# Effective hole mass and effective electron mass computed for crystals of space group R3m

For 7 crystals of space group R3m, the effective hole mass and effective electron mass were calculated with PW91 in VASP and are given in the table. Structures relaxed beforehand with PBEsol were used. The mean atomic mass column follows directly from the formula, not from the calculations.

```json
[
  {"crystal": "Al2CS", "hole mass (mₑ)": 0.489, "electron mass (mₑ)": 0.33, "mean atomic mass (u)": 24.51},
  {"crystal": "Al2B2Sb2AsP", "hole mass (mₑ)": 0.247, "electron mass (mₑ)": 0.33, "mean atomic mass (u)": 53.12},
  {"crystal": "Ti2Pt2SiGe", "hole mass (mₑ)": 0.710, "electron mass (mₑ)": 0.54, "mean atomic mass (u)": 97.77},
  {"crystal": "Cd5Te4S", "hole mass (mₑ)": 0.150, "electron mass (mₑ)": 0.07, "mean atomic mass (u)": 110.45},
  {"crystal": "Zr2CoAuSn2", "hole mass (mₑ)": 0.512, "electron mass (mₑ)": 1.16, "mean atomic mass (u)": 112.63},
  {"crystal": "Cd5Te4Se", "hole mass (mₑ)": 0.151, "electron mass (mₑ)": 0.06, "mean atomic mass (u)": 115.14},
  {"crystal": "Zr2AuRhSn2", "hole mass (mₑ)": 0.573, "electron mass (mₑ)": 0.99, "mean atomic mass (u)": 119.96}
]
```

Where the effective electron mass is larger, the effective hole mass is usually larger too. An exception is Zr2CoAuSn2: its effective electron mass is larger than that of Ti2Pt2SiGe (1.16 mₑ against 0.54 mₑ), yet its effective hole mass is smaller (0.512 mₑ against 0.710 mₑ). An effective electron mass of 1.16 mₑ is calculated for Zr2CoAuSn2, the largest value in the table. The smallest, 0.06 mₑ, belongs to Cd5Te4Se.